## Calculated Fermi velocity and density of states near the Fermi level of elemental crystals

The table below collects the calculated Fermi velocity and density of states near the Fermi level of 8 elemental crystals, obtained with PBE in PySCF. Before these calculations, the structures were relaxed with another method, LDA.

```
crystal,structure,mean Fermi velocity (×10⁵ m/s),DOS within 0.2 eV of the Fermi level (states/eV per atom)
Sm,hcp,2.70,1.8
Dy,hcp,3.09,1.0
La,hcp,4.38,1.5
Fe,bcc,4.48,0.9
W,bcc,8.22,0.4
Mo,bcc,8.35,0.6
Ag,hcp,13.18,0.3
Ag,bcc,14.15,0.3
```

In general, a higher Fermi velocity goes with a lower density of states near the Fermi level, though not in every case. One exception is La: its Fermi velocity is higher than that of Dy (4.38 ×10⁵ m/s against 3.09 ×10⁵ m/s), yet its density of states near the Fermi level, 1.5 states/eV per atom, is higher than that of Dy, 1.0 states/eV per atom. Across the table, the Fermi velocity is highest for Ag (bcc) (14.15 ×10⁵ m/s) and lowest for Sm (2.70 ×10⁵ m/s).